**Results for crystals of space group C2/m: densities of states near the Fermi level**

Below: densities of states near the Fermi level for 13 crystals of space group C2/m, as calculated with PW91 in VASP. Geometry: relaxed with PBE prior to the calculations recorded here. Unlike the other columns, the mean atomic mass followed directly from the formula.

```
crystal  mean atomic mass (u)  DOS within 0.2 eV of the Fermi level (states/eV per atom)
In4Sn                  115.60                                                       0.45
CrFeB8                  19.43                                                       0.12
Si4Ge3                  47.18                                                       0.33
Ni3Sn4                  92.99                                                       0.44
Hf3TiN4                 79.92                                                       0.38
MnCo                    56.94                                                       1.65
ZrHfN2                  74.43                                                       0.32
Pt4Ge3                 142.60                                                       0.39
Ge3Sn4                  98.96                                                       0.47
FeNi                    57.27                                                       0.96
CrCoB8                  19.74                                                       0.34
Ga4Ge3                  70.97                                                       0.41
FeCo                    57.39                                                       0.95
```

The density of states near the Fermi level was highest for MnCo (1.65 states/eV per atom) and lowest for CrFeB8 (0.12 states/eV per atom). In this table, knowing the mean atomic mass of a crystal said little about its density of states near the Fermi level.